The table lists electron affinity, band gap and ionisation energy for 19 films with (11-20) faces. We compute all values with LDA in VASP. We take structures that were relaxed beforehand with PBEsol, not with the method of these calculations.

| crystal | crystal structure | film | electron affinity (eV) | band gap (eV) | ionisation energy (eV) |
|---|---|---|---|---|---|
| SrCdF4(11-20) | R-3m | 4.0 Å | 3.099 | 4.35 | 7.45 |
| Si2GeSn(11-20) | P3m1 | 4.0 Å, H-capped | 3.147 | 2.42 | 5.57 |
| ScGaN2(11-20) | P3m1 | 8.4 Å | 2.861 | 1.82 | 4.68 |
| CdSnTeSe(11-20) | R3m | 4.3 Å | 3.918 | 1.34 | 5.26 |
| AgInTe2(11-20) | P3m1 | 4.6 Å | 3.961 | 1.60 | 5.56 |
| AlSb(11-20) | – | 11 Å, Sb at the surface | 4.124 | 1.07 | 5.19 |
| GeSnTeS(11-20) | R3m | 6.2 Å | 4.373 | 0.36 | 4.73 |
| Si3Ge2C(11-20) | P3m1 | 3.6 Å | 4.590 | 0.53 | 5.12 |
| AlGaPN(11-20) | P3m1 | 3.5 Å | 3.392 | 2.45 | 5.84 |
| SrCdSnH2(11-20) | P3m1 | 11.9 Å | 4.156 | 0.32 | 4.48 |
| GeTe(11-20) | R3m | 16.6 Å | 4.330 | 0.55 | 4.88 |
| LiBiO3(11-20) | R-3c | 5.4 Å | 6.806 | 0.50 | 7.30 |
| GeSn(11-20) | R-3m | 6.5 Å, H-capped | 4.050 | 0.75 | 4.80 |
| Hg2TeS(11-20) | P3m1 | 8.8 Å | 4.719 | 0.79 | 5.51 |
| ZnGeN2(11-20) | R3m | 6.4 Å | 5.144 | 0.78 | 5.93 |
| GaInAsN(11-20) | P3m1 | 7.5 Å | 4.766 | 0.54 | 5.30 |
| SiGe(11-20) | P3m1 | 7.9 Å, H-capped | 3.570 | 1.13 | 4.70 |
| Si(11-20) | P6_3/mmc | 7.6 Å, H-capped | 3.468 | 1.57 | 5.04 |
| Al2AsP(11-20) | R3m | 17.7 Å | 4.727 | 0.91 | 5.64 |

The electron affinity is largest for LiBiO3(11-20) (6.806 eV) and smallest for ScGaN2(11-20) (2.861 eV). We see a general tendency for a larger electron affinity to go with a smaller band gap.

Not every pair follows the pattern. For ZnGeN2(11-20) and SrCdSnH2(11-20), the electron affinities are 5.144 eV and 4.156 eV, so ZnGeN2(11-20) has the larger electron affinity, yet the band gaps are 0.78 eV and 0.32 eV, and the band gap of ZnGeN2(11-20) is the larger one. SrCdF4(11-20) and Si2GeSn(11-20) have nearly the same electron affinity (3.099 eV and 3.147 eV), but their band gap differs clearly: 4.35 eV against 2.42 eV.